# Calculated band gaps of crystals that contain oxygen

Using LDA as implemented in VASP 6.6.1, we computed the band gaps of 13 crystals that contain oxygen. The table below summarizes these values. All structures had previously been relaxed with PBE+D3(BJ), a different method from the one used for the properties. No calculation is needed for the mean atomic mass, which follows from the formula of each crystal.

| crystal | band gap (eV) | mean atomic mass (u) |
|---|---|---|
| HfTaSi2O8 (C2/m) | 0.00 | 45.30 |
| VO2 (CdI2 type) | 0.00 | 27.65 |
| Co5SbO12 (C2/m) | 0.00 | 33.80 |
| TiWO4 (P-6m2) | 0.00 | 49.28 |
| NbWO4 (P-6m2) | 0.00 | 56.79 |
| AuHg3SO (Pmm2) | 0.00 | 141.13 |
| SnPbO2 (I-4m2) | 0.39 | 89.48 |
| MgSn5O6 (Cm) | 0.74 | 59.49 |
| SnSb2O6 (R3) | 1.26 | 50.91 |
| ZnSnO2 (P4/nmm) | 1.27 | 54.02 |
| ZnSnO2 (P4mm) | 1.38 | 54.02 |
| MoO3 (Ama2) | 2.27 | 35.99 |
| LaYI2O2 (Imma) | 3.39 | 85.60 |

Sorting the crystals by mean atomic mass brings no visible order to their band gap.